For 8 point defects in crystals that contain tantalum I calculated the density of states near the Fermi level, distance to the site's neighbours and change in volume per atom with LDA, using GPAW, and the following table sets out the results.

\begin{tabular}{lrrrrr}
\hline
crystal & crystal structure & defect & DOS within 0.4 eV of the Fermi level (states/eV per atom) & mean distance to neighbours (Å) & change in volume (\%) \\
\hline
TiTaSi2 & P-6m2 & 25\% Zr & 0.5 & 2.81 & 2.763 \\
Ta & bcc & 12.5\% Mn & 1.1 & 2.77 & -5.093 \\
TaWMo3P5 & P3m1 & 20\% Se & 0.5 & 2.57 & 2.545 \\
TaNbAsP & Imm2 & 20\% Ti & 0.3 & 2.52 & -0.387 \\
TiTa2NbC4 & Cmmm & 25\% Ge & 0.4 & 2.46 & 15.054 \\
ZrTaNb2N4 & P3m1 & Bi-doped, −2.4\% biaxial strain in the (0001) plane, cell of 32 atoms & 0.2 & 2.36 & 1.645 \\
TaMoN2 & Pmm2 & 25\% O & 0.5 & 2.23 & 1.683 \\
ZrTaPb2O6 & P4/mmm & 16.7\% N & 0.0 & 2.05 & -0.150 \\
\hline
\end{tabular}

If there is a connection between change in volume per atom and distance to the site's neighbours in these crystals, the table does not show it clearly. The change in volume per atom ranges from -5.093 % for Ta with 12.5% Mn up to 15.054 % for TiTa2NbC4 with 25% Ge. The mean change in volume per atom is 5.437 % for the 3 crystals that contain niobium and 0.350 % for all others.